This file covers 8 indium-doped crystals that contain arsenic. Their change in volume per atom and substitution energy are results of calculations with SevenNet-0 in SevenNet, not measured values.

| crystal | crystal structure | defect | change in volume (%) | substitution energy (eV) |
|---|---|---|---|---|
| Sr2CuAsO6 | Fm-3m | In-doped, cell of 40 atoms | 3.067 | 2.4 |
| NbSiAs | P4/nmm | In-doped, cell of 24 atoms | 2.341 | 2.0 |
| AlGaAsP | P3m1 | In-doped, cell of 32 atoms | 1.431 | 0.5 |
| GaAs | wurtzite | In-doped, cell of 36 atoms | 1.228 | 0.3 |
| AlGa2As3 | P6_3mc | In-doped, cell of 36 atoms | 1.217 | 0.3 |
| Al3Ga4As5P2 | R3m | In-doped, cell of 42 atoms | 1.048 | 0.4 |
| Ba2ZnAsN | P2_1/m | In-doped, cell of 40 atoms | 1.003 | 0.5 |
| Zn2GeSnAs4 | I-4 | In-doped, cell of 40 atoms | -0.088 | 0.0 |

Across the table, the change in volume per atom mostly rises with the substitution energy, though not in every case. The tendency does not hold for In-doped Ba2ZnAsN and In-doped GaAs. Although the substitution energy of In-doped Ba2ZnAsN is higher (0.5 eV compared with 0.3 eV), its change in volume per atom, 1.003 %, is smaller than that of In-doped GaAs, 1.228 %. Within the table, the substitution energy is highest for In-doped Sr2CuAsO6, at 2.4 eV, and lowest for In-doped Zn2GeSnAs4, at 0.0 eV. Only neutral defects are included, and the energies assume that atoms are exchanged with the pure elements.